Density and volume per atom for a set of crystals of three elements

For 10 crystals of three elements, the density and volume per atom given here were calculated with MACE-MPA-0, using MACE. While the other quantities are calculated, the mean atomic mass is fixed by the chemical formula.

| crystal | structure | density (g/cm³) | mean atomic mass (u) | volume per atom (Å³) |
|---|---|---|---|---|
| Rb3AuO | Pm-3m | 4.6 | 93.87 | 34.1 |
| Al3GaSb4 | P-4m2 | 4.4 | 79.71 | 29.9 |
| Hf3SnO8 | P4/mmm | 9.9 | 65.18 | 11.0 |
| KNi2Se2 | I4/mmm | 5.3 | 62.89 | 19.8 |
| Fe8Ni3Cu | P-3m1 | 8.1 | 57.20 | 11.8 |
| RuWO5 | P4/mmm | 4.9 | 52.13 | 17.5 |
| TiTaO4 | P4/mmm | 8.1 | 48.80 | 10.1 |
| Ti2MoSi6 | C222 | 4.8 | 40.02 | 13.8 |
| LiCu2P2 | I4/mmm | 4.5 | 39.20 | 14.6 |
| HfSi3O8 | Pmm2 | 5.9 | 32.56 | 9.2 |

Crystals with a higher density tend, on the whole, to have a smaller volume per atom. An exception is Hf3SnO8 compared with HfSi3O8: its density is higher, 9.9 g/cm³ against 5.9 g/cm³, yet its volume per atom, 11.0 Å³, is larger than the 9.2 Å³ of HfSi3O8. Although Hf3SnO8 has the larger volume per atom, it is the denser of the two, because its atoms are heavier on average: 65.18 u against 32.56 u for HfSi3O8. With 34.1 Å³, Rb3AuO shows the largest volume per atom of the set, while HfSi3O8, with 9.2 Å³, shows the smallest.